This table covers 12 crystals that contain scandium. It gives their Young's modulus, bulk modulus and volume per atom, calculated with PET-OMat-S. The program was UPET 0.3.1.

| crystal | Young's modulus (GPa) | bulk modulus (GPa) | volume per atom (Å³) |
|---|---|---|---|
| NaSc3HgSb2As2 (Cmm2) | 29.33 | 40 | 30.5 |
| SrScGa8 (C2/m) | 54.61 | 55 | 20.4 |
| ScPdSb (half-Heusler) | 127.44 | 102 | 21.6 |
| Sc3N2 (R-3m) | 96.14 | 115 | 14.4 |
| Sc4Fe3CoRh4 (P2/m) | 146.08 | 116 | 15.4 |
| ScVSi2 (Pmc2_1) | 202.61 | 126 | 15.4 |
| Li2ScTiRh4 (R-3m) | 138.55 | 132 | 14.2 |
| Ca4Sc2Mn2O11 (P4/mmm) | 175.34 | 133 | 12.4 |
| ScAlGa2In2N6 (Cm) | 175.67 | 145 | 13.4 |
| ScInN2 (Amm2) | 269.76 | 178 | 12.3 |
| Sc4CN3 (Pm-3m) | 280.48 | 180 | 11.8 |
| ScTiB4 (Immm) | 499.52 | 208 | 9.3 |

The volume per atom and the bulk modulus tend to move in opposite directions. A larger volume per atom usually comes with a lower bulk modulus. An exception: ScVSi2 has a larger volume per atom than Sc3N2 (15.4 Å³ against 14.4 Å³). Its bulk modulus is higher all the same (126 GPa against 115 GPa). Of all entries, NaSc3HgSb2As2 has the largest volume per atom: 30.5 Å³. At the other end is ScTiB4, with 9.3 Å³.